A comparison of net spin moment per atom, density of states near the Fermi level and work function among films with (001) faces

This screening covered 8 films with (001) faces. Their net spin moment per atom, density of states near the Fermi level and work function were computed with LDA in SIESTA and are collected in the table. All calculations start from structures previously relaxed with PBE.

\begin{tabular}{lrrrrr}
\hline
crystal & crystal structure & film & net moment per atom (μB) & DOS within 0.2 eV of the Fermi level (states/eV per atom) & work function (eV) \\
\hline
CoAs(001) & Pnma & 8.8 Å & 0.000 & 0.6 & 4.983 \\
MnB(001) & Pnma & 8.2 Å & 0.734 & 0.7 & 4.896 \\
MnP(001) & Pnma & 5.8 Å & 0.951 & 0.9 & 5.118 \\
MnFe2CoNi2(001) & P2/m & 6.1 Å & 2.015 & 0.9 & 4.884 \\
Fe2Ni3(001) & Immm & 6.3 Å & 1.524 & 1.2 & 4.550 \\
Co3Ir2(001) & Immm & 19.4 Å & 0.972 & 1.5 & 4.904 \\
Fe(001) & bcc & 5.7 Å & 2.710 & 1.5 & 3.867 \\
Ni3Pt(001) & C2/m & 8.5 Å & 0.608 & 1.8 & 5.375 \\
\hline
\end{tabular}

Sorting the table by work function shows the net spin moment per atom mostly decreasing as the work function increases. MnP(001) goes against the trend when set beside CoAs(001). Its work function is larger, 5.118 eV against 4.983 eV, while its net spin moment per atom is larger, 0.951 μB against 0.000 μB. The net spin moment per atom ranges from 0.000 μB for CoAs(001) to 2.710 μB for Fe(001).